Calculated volume per atom and density for crystals of space group Pm

This table contains 9 crystals of space group Pm with their volume per atom and density, calculated with RPBE in SIESTA. The mean atomic mass listed for each crystal follows directly from its formula.

| crystal | mean atomic mass (u) | volume per atom (Å³) | density (g/cm³) |
|---|---|---|---|
| Ga3AlN4 | 37 | 11.8 | 5.2 |
| NiPtSi2 | 77 | 14.1 | 9.1 |
| HfMoO5 | 51 | 14.2 | 5.9 |
| Ti3NiSi4 | 39 | 14.6 | 4.5 |
| NiPd3Pt4Si8 | 86 | 15.2 | 9.5 |
| Ti3PtSi4 | 56 | 15.2 | 6.1 |
| PdPtSi2 | 89 | 15.5 | 9.6 |
| Zn2Cd2SeS3 | 66 | 24.6 | 4.5 |
| Zn2Hg2SeS3 | 88 | 24.9 | 5.9 |

The data show a general tendency for mean atomic mass to increase as volume per atom increases. One exception: volume per atom is 14.6 Å³ for Ti3NiSi4 and 14.1 Å³ for NiPtSi2, while mean atomic mass is 39 u for Ti3NiSi4 and 77 u for NiPtSi2, so the mean atomic mass of Ti3NiSi4 is lower despite its larger volume per atom. Volume per atom: maximum 24.9 Å³ for Zn2Hg2SeS3, minimum 11.8 Å³ for Ga3AlN4.